Calculated with revPBE in SIESTA, the mean nearest-neighbour distance and density of states near the Fermi level of 10 films that contain strontium are collected in the table below.

| crystal | crystal structure | film | mean nearest-neighbour distance (Å) | DOS within 0.2 eV of the Fermi level (states/eV per atom) |
|---|---|---|---|---|
| Sr2VO4(001) | I4/mmm | 6.4 Å | 2.16 | 0.429 |
| BaSrIrO4(001) | – | 13 Å, Sr at the surface | 2.23 | 0.554 |
| Ba3SrCa(100) | – | 11 Å, Ca at the surface | 4.04 | 0.834 |
| Ba4Sr(100) | – | 11 Å, Ba at the surface | 4.13 | 0.860 |
| CsBa3Sr(100) | – | 11 Å, Cs at the surface | 4.20 | 1.097 |
| Ba3SrLa(100) | – | 11 Å, La at the surface | 3.99 | 1.526 |
| NaSr2La3(11-20) | – | 12 Å, Na at the surface | 3.59 | 1.586 |
| Sr2CaLa3(11-20) | – | 12 Å, Ca at the surface | 3.74 | 1.845 |
| SrLa(11-20) | – | 12 Å, Sr at the surface | 3.79 | 1.897 |
| BaSr2La3(11-20) | – | 12 Å, Ba at the surface | 3.79 | 1.942 |

The mean nearest-neighbour distance ranges from 2.16 Å for Sr2VO4(001) to 4.20 Å for CsBa3Sr(100). No clear link between the mean nearest-neighbour distance and the density of states near the Fermi level appears among these crystals. Ba3SrCa(100) and Ba3SrLa(100) have nearly the same mean nearest-neighbour distance (4.04 Å and 3.99 Å) but clearly different densities of states near the Fermi level: 0.834 states/eV per atom and 1.526 states/eV per atom.